Results for crystals of space group P4mm that contain platinum, elastic constant C13 and transverse speed of sound

The table below lists elastic constant C13 and transverse speed of sound for 8 crystals of space group P4mm that contain platinum, all calculated with SevenNet-l3i5 in SevenNet.

```
crystal,C13 (GPa),transverse speed of sound (km/s)
AlAgPtIr,143,1.76
CoNiPtRu3,198,2.38
Fe2Pd3Pt3,183,2.21
Al3CoNiPt,172,2.12
AlCoAgPt,195,1.83
Al3NiPtRu,154,2.11
Co3Ni3Pt2,201,2.69
Fe2Co3Pt3,186,2.33
```

Crystals with a higher transverse speed of sound mostly have a higher elastic constant C13 as well, though not in every case. Against the tendency, Fe2Pd3Pt3 and AlCoAgPt stand the other way round in elastic constant C13: Fe2Pd3Pt3 has the higher transverse speed of sound (2.21 km/s vs. 1.83 km/s), but an elastic constant C13 of 183 GPa, which is lower than 195 GPa. If you take the 4 crystals that contain aluminium, their transverse speed of sound averages 1.96 km/s, while the rest come to 2.40 km/s.